**Summary of densities of states near the Fermi level across crystals that contain cobalt**

For 6 crystals that contain cobalt, the table lists densities of states near the Fermi level. These are calculated values, obtained with TPSS in VASP 6.6.1. For the geometries, I used structures that had been relaxed with LDA beforehand. Just to be clear, the mean atomic masses are not computed results but are simply derived from the formulae.

| crystal | structure | mean atomic mass (u) | DOS within 0.2 eV of the Fermi level (states/eV per atom) |
|---|---|---|---|
| Fe3Co | Cmmm | 56.62 | 0.86 |
| VCoSe4 | Cmmm | 70.96 | 0.71 |
| CoMo3 | Cmmm | 86.70 | 0.69 |
| CoRu2 | C2/c | 87.02 | 1.05 |
| VCoTe4 | Cmmm | 103.38 | 0.92 |
| VCoS4 | Cmmm | 39.69 | 0.61 |

CoRu2 has the highest density of states near the Fermi level in the table, at 1.05 states/eV per atom, and VCoS4 the lowest, at 0.61 states/eV per atom. In most cases a higher density of states near the Fermi level goes with a higher mean atomic mass, although there are exceptions. There are exceptions, such as Fe3Co compared with CoMo3. The density of states near the Fermi level is higher for Fe3Co, at 0.86 states/eV per atom rather than 0.69 states/eV per atom, and yet the mean atomic mass is lower, at 56.62 u rather than 86.70 u. Replacing one element by the next one down its group raises the density of states near the Fermi level at each step: VCoS4 0.61 states/eV per atom, VCoSe4 0.71 states/eV per atom, VCoTe4 0.92 states/eV per atom.